For 14 point defects in crystals that contain hydrogen, the maximum atomic spin moment and maximum gap near the Fermi level given here were computed with r2SCAN, using VASP 6.6.1. Structural relaxation was done separately, with PBEsol, prior to the calculations reported here.

| crystal | crystal structure | defect | max. spin moment of an atom (μB) | max. gap near the Fermi level (eV) |
|---|---|---|---|---|
| LuH3O3 | P6_3 | Sr-doped, cell of 28 atoms | 0.08 | 4.41 |
| MgH2O2 | – | Li-doped, sheet, cell of 35 atoms | 0.10 | 3.93 |
| LiH2N | I-4 | Li vacancy (4-fold site), cell of 31 atoms | 0.16 | 3.60 |
| NaAs3H2O9 | P-1 | H vacancy (site 2 of 2), cell of 29 atoms | 0.57 | 2.96 |
| Mg4H7F | Amm2 | Ag-doped, cell of 24 atoms | 0.27 | 2.80 |
| LiAlH4 | Cmm2 | Al vacancy, +0.75% biaxial strain in the (110) plane, cell of 47 atoms | 0.26 | 2.72 |
| NaHO | Pbcm | H vacancy, cell of 23 atoms | 0.71 | 2.68 |
| Cs2PtH6 | Fm-3m | Sb-doped, cell of 36 atoms | 0.17 | 2.68 |
| RbMgH3 | cubic perovskite | H vacancy, cell of 39 atoms | 0.04 | 2.02 |
| CdHClO | P6_3mc | Ag-doped, cell of 32 atoms | 0.41 | 2.02 |
| BaLiH3 | cubic perovskite | H vacancy, cell of 39 atoms | 0.03 | 1.64 |
| BaGaBH2O3 | P6_3/m | 25% Ge | 0.24 | 1.51 |
| LiHS | Pmc2_1 | 12.5% Mn | 3.89 | 1.30 |
| Li4PH | C2/c | H vacancy, cell of 23 atoms | 0.04 | 0.32 |

No consistent pattern links the maximum gap near the Fermi level to the maximum atomic spin moment among these crystals.